We calculated the minimum direct gap and ionisation energy for 13 films with (11-20) faces that contain oxygen with HSE06 in VASP, and the results are listed below. Before these calculations, the crystal structures had been relaxed with a different method, PBE.

| crystal | crystal structure | film | minimum direct gap (eV) | ionisation energy (eV) |
|---|---|---|---|---|
| InCuO2(11-20) | R-3m | 10.1 Å | 1.4 | 5.45 |
| WO3(11-20) | P6/mmm | 12.4 Å | 1.6 | 7.28 |
| Cu3AuSO(11-20) | R3m | 9.8 Å | 1.9 | 6.03 |
| MgCd2O3(11-20) | P3m1 | 8.7 Å | 2.2 | 6.39 |
| AlInCdO4(11-20) | R3m | 5.0 Å | 2.2 | 6.51 |
| AlCuO2(11-20) | P6_3/mmc | 7.2 Å | 2.9 | 5.67 |
| SrSb2O6(11-20) | P-31m | 8.0 Å | 3.5 | 8.31 |
| LaCuO2(11-20) | R-3m | 7.7 Å | 3.5 | 4.76 |
| PbSb2O6(11-20) | P-31m | 10.8 Å | 3.5 | 8.14 |
| LaLuO3(11-20) | P3m1 | 5.6 Å | 3.7 | 4.83 |
| SrCeO3(11-20) | P3m1 | 3.9 Å | 3.8 | 5.41 |
| PbAs2O6(11-20) | P-31m | 10.0 Å | 4.2 | 8.28 |
| KCaCO3F(11-20) | P-6m2 | 5.2 Å | 5.4 | 6.87 |

The largest minimum direct gap belongs to KCaCO3F(11-20) (5.4 eV), and the smallest to InCuO2(11-20) (1.4 eV). In this table, the minimum direct gap and the ionisation energy are not related in any clear way.